The table below gives the band gap and formation energy of 15 crystals of space group P1, calculated with PBEsol in Quantum ESPRESSO 7.5. Unlike the other columns, the mean atomic mass is taken from the formula rather than from the calculations.

```
crystal,mean atomic mass (u),band gap (eV),formation energy (eV/atom)
Sc2Al2GaInN6,34,1.99,-1.058
SiGeSnO6,35,2.97,-1.966
AlGaIn2N4,48,0.51,-0.450
Ga2In4As3P3,76,0.19,-0.236
ZnHg2PbTe4,148,0.47,-0.172
Hg4TeSeS2,134,0.00,-0.150
ZrHf2Si3N8,46,2.62,-1.286
Pd4TeSeS6,69,0.00,-0.284
K2Li8NbSbO10,23,3.62,-2.064
Mg4SiGeSn2N8,34,1.84,-0.676
V4AlGaBi2O16,41,1.78,-2.158
Sc2TeSeO,62,0.00,-1.990
Al2GaAs2P,51,1.27,-0.425
ZnCdHg10Te12,155,0.33,-0.118
ScGa4In3N8,49,1.02,-0.486
```

Taken as a whole, the table suggests that a lower mean atomic mass usually accompanies a larger band gap. ZnHg2PbTe4 and Sc2TeSeO illustrate an exception: the band gap of ZnHg2PbTe4 (0.47 eV) is larger than that of Sc2TeSeO (0.00 eV), but the mean atomic mass of ZnHg2PbTe4 (148 u) is higher than that of Sc2TeSeO (62 u). ZnCdHg10Te12 and Pd4TeSeS6 also run against the tendency, in that the larger band gap belongs to ZnCdHg10Te12 (0.33 eV, against 0.00 eV for Pd4TeSeS6), while the mean atomic mass of ZnCdHg10Te12, 155 u, is higher than the 69 u found for Pd4TeSeS6. Splitting the table, the 5 entries that contain tellurium average 0.16 eV in band gap, compared with 1.78 eV for the others.

Calculations of this sort leave open whether each of these crystals can be made. Some have so far existed only on paper.